**Computed work function, density of states near the Fermi level, surface energy and maximum atomic spin moment for films with (110) faces**

Below are 14 films with (110) faces. For each one the table gives the work function, density of states near the Fermi level, surface energy and maximum atomic spin moment, as calculated with PBEsol in VASP.

| crystal | crystal structure | film | work function (eV) | DOS within 0.2 eV of the Fermi level (states/eV per atom) | surface energy (J/m²) | max. spin moment of an atom (μB) |
|---|---|---|---|---|---|---|
| MnFe3(110) | P4/mmm | 3.9 Å | 4.18 | 1.1 | 3.06 | 3.878 |
| Co2NiMo2(110) | I4/mmm | 5.5 Å | 4.66 | 1.4 | 2.99 | 1.423 |
| NiCu(110) | P4/nmm | 3.5 Å | 4.96 | 1.4 | 2.23 | 0.560 |
| CoGe(110) | CsCl type | 6.1 Å | 4.77 | 0.8 | 0.85 | 0.322 |
| ZrGaCo2(110) | Heusler | 6.3 Å | 4.22 | 0.7 | 1.99 | 0.000 |
| Ni(110) | fcc | 18.4 Å | 4.63 | 1.7 | 2.67 | 0.758 |
| Fe3NiB2(110) | Fmm2 | 3.6 Å | 4.52 | 0.7 | 2.82 | 2.493 |
| Fe(110) | bcc | 17.7 Å | 4.92 | 1.0 | 2.90 | 2.471 |
| FeCoB(110) | Fmmm | 7.1 Å | 4.56 | 0.8 | 3.00 | 2.665 |
| NiMoSi(110) | half-Heusler | 7.8 Å | 4.79 | 1.1 | 1.95 | 0.598 |
| CoNi2Pt3(110) | P4/mmm | 3.8 Å | 5.48 | 1.5 | 2.46 | 2.031 |
| FeCoNiPt(110) | Pmm2 | 4.2 Å | 5.21 | 1.0 | 2.09 | 2.880 |
| MnRh2Sn(110) | Heusler | 8.8 Å | 4.67 | 0.6 | 1.64 | 3.903 |
| MnCo2Sb(110) | Heusler | 4.2 Å | 4.40 | 1.1 | 1.67 | 3.404 |

In this table, surface energy and maximum atomic spin moment show no clear relation to each other.